Crystals that contain fluorine: maximum zone-centre phonon frequency without LO shift, electronic permittivity and transverse speed of sound

For 9 crystals that contain fluorine, the maximum zone-centre phonon frequency without LO shift, electronic permittivity and transverse speed of sound are given in the following table. The values were obtained from calculations with PBEsol in the unnamed code.

```
crystal	max. phonon at Γ, no LO shift (cm⁻¹)	electronic relative permittivity	transverse speed of sound (km/s)
Cs2LiGaH4F2 (C2/m)	1492.0	3.20	1.799
CsSb4F13 (I-4)	557.2	2.78	1.304
SrCd2F6 (P-3m1)	364.4	2.69	2.290
LaLuF6 (P2/m)	448.9	2.49	2.434
SrZnF4 (Cmc2_1)	467.2	2.44	2.396
ThRb2F6 (P-62m)	439.4	2.42	1.853
ThNa2F6 (P-62m)	455.4	2.40	2.030
SrCa2F6 (P-3m1)	392.2	2.31	3.200
CaSiF6 (Fm-3m)	698.0	1.86	3.363
```

The highest electronic permittivity in the table is found for Cs2LiGaH4F2 (3.20), and the lowest electronic permittivity for CaSiF6 (1.86). As a rule, crystals with a higher transverse speed of sound are seen to have a lower electronic permittivity, although there are exceptions. The trend does not hold everywhere. Compared with ThNa2F6, LaLuF6 has a higher transverse speed of sound (2.434 km/s against 2.030 km/s), but its electronic permittivity is higher (2.49 against 2.40).